Calculated maximum atomic spin moments (method AM05, code Quantum ESPRESSO 7.5) are tabulated for 8 crystals of three elements. Geometries were taken from a prior relaxation with r2SCAN. Unlike the other columns, the mean atomic mass does not come from the calculations but from the formula.

| crystal | structure | max. spin moment of an atom (μB) | mean atomic mass (u) |
|---|---|---|---|
| TiV3O8 | P2/m | 0.92 | 27.39 |
| VCrO4 | Cmcm | 2.30 | 27.82 |
| BaNi4O8 | R-3m | 1.03 | 38.47 |
| CrSbO4 | Cmcm | 2.31 | 39.63 |
| TiAl10W | P312 | 0.00 | 41.79 |
| HfVO4 | Pc | 0.76 | 48.90 |
| GaFeCo2 | Heusler | 2.77 | 60.86 |
| Ni6PtSn | P4/mmm | 0.67 | 83.24 |

The largest maximum atomic spin moment belongs to GaFeCo2 and the smallest maximum atomic spin moment to TiAl10W. The mean atomic mass does not follow the maximum atomic spin moment in any clear way.